What follows is a table of 11 films with (10-10) faces together with their ionisation energy, electron affinity and band gap, each value calculated with LAK in VASP 6.6.1. These calculations start from structures relaxed in a preceding step with PBEsol.

```
crystal         crystal structure    film  ionisation energy (eV)  electron affinity (eV)  band gap (eV)
Na3Bi(10-10)             P6_3/mmc   4.7 Å                   2.766                   2.546            0.2
Sn3Se2S(10-10)              P-3m1  10.8 Å                   4.419                   3.945            0.5
PbSnS2(10-10)                R-3m   5.9 Å                   4.466                   3.829            0.6
Sc2GaN3(10-10)              P-3m1  10.8 Å                   4.468                   3.117            1.4
BaP2C(10-10)                 R-3m   9.0 Å                   4.670                   3.614            1.1
AlSb(10-10)              wurtzite  15.0 Å                   4.973                   3.633            1.3
MgO(10-10)               wurtzite  14.3 Å                   5.734                   2.345            3.4
AlN(10-10)               wurtzite  10.8 Å                   5.877                   2.752            3.1
MgTe(10-10)                P6_3mc   3.9 Å                   6.005                   2.647            3.4
AlP(10-10)               wurtzite  10.0 Å                   6.105                   3.665            2.4
SiO2(10-10)                P3_121  10.0 Å                   8.183                   3.660            4.5
```

Comparing the columns shows that a higher ionisation energy mostly accompanies a larger band gap, even if the pattern has exceptions. The tendency does not hold for MgO(10-10) and AlP(10-10). Here the crystal with the larger band gap is MgO(10-10) (3.4 eV against 2.4 eV), but the ionisation energy of MgO(10-10) (5.734 eV) is lower than that of AlP(10-10) (6.105 eV). Of the crystals in the table, SiO2(10-10) has the highest ionisation energy, at 8.183 eV, and Na3Bi(10-10) the lowest ionisation energy, at 2.766 eV.